Elastic constant C13, shear modulus and bulk modulus for crystals that contain selenium, as calculated

The table below lists the elastic constant C13, shear modulus and bulk modulus of 9 crystals that contain selenium, all calculated with r2SCAN+D4 in the unnamed plane-wave code.

```
crystal,C13 (GPa),shear modulus (GPa),bulk modulus (GPa)
Al2TeSe (P-6m2),7.42,16,26.0
Bi2Te2Se (R-3m),15.83,18,27.9
Mg3Zn2CdSe6 (P31m),37.35,20,55.8
Ga4TeSe2S (P3m1),9.41,19,29.6
ZnSe (P4/nmm),14.99,17,24.7
BiSbSe3 (R3m),17.36,20,32.2
CdSe (P4/nmm),22.50,14,29.4
InCuSe2 (P6_3/mmc),42.10,9,55.8
CsSe2O6 (Fd-3m),74.69,96,136.1
```

The elastic constant C13 is highest for CsSe2O6, at 74.69 GPa, and lowest for Al2TeSe, at 7.42 GPa. As a rule of thumb, a higher elastic constant C13 goes with a higher bulk modulus in this table, with some exceptions. Bi2Te2Se and Ga4TeSe2S go against this. Although Bi2Te2Se has the higher elastic constant C13 of the two (15.83 GPa and 9.41 GPa), its bulk modulus of 27.9 GPa is lower than the 29.6 GPa of Ga4TeSe2S. If we take the 3 crystals that contain tellurium, their elastic constant C13 averages 10.89 GPa. For the rest of the table the average is 34.83 GPa.